# Calculated values of effective electron mass, layer spacing, effective hole mass and ionisation energy for sheets that contain tungsten

Using VASP with r2SCAN+D3(BJ), I obtained the effective electron mass, layer spacing, effective hole mass and ionisation energy of 6 sheets that contain tungsten, listed in the table below.

| crystal | form | electron mass (mₑ) | layer spacing (Å) | hole mass (mₑ) | ionisation energy (eV) |
|---|---|---|---|---|---|
| W2TeSe3 | 2 layers | 0.653 | 6.95 | 0.42 | 5.3 |
| WMoTe2S2 | 3 layers | 0.469 | 6.90 | 2.55 | 5.1 |
| WSeS | 4 layers | 0.564 | 6.34 | 0.68 | 4.7 |
| W2SeS3 | 2 layers | 0.310 | 6.34 | 1.01 | 5.1 |
| WMoTeSe3 | 2 layers | 0.507 | 6.56 | 1.11 | 4.7 |
| WS2 | 3 layers | 0.299 | 6.21 | 0.75 | 5.3 |

- The effective electron mass and the layer spacing mostly rise together in this table: a larger effective electron mass usually goes with a larger layer spacing.
- For WSeS and WMoTe2S2, the trend is reversed: WSeS has the larger effective electron mass of the two (0.564 mₑ and 0.469 mₑ), but the layer spacing of WSeS (6.34 Å) is smaller than that of WMoTe2S2 (6.90 Å).
- The 3 crystals that contain tellurium have a mean layer spacing of 6.80 Å, compared with 6.30 Å for the others.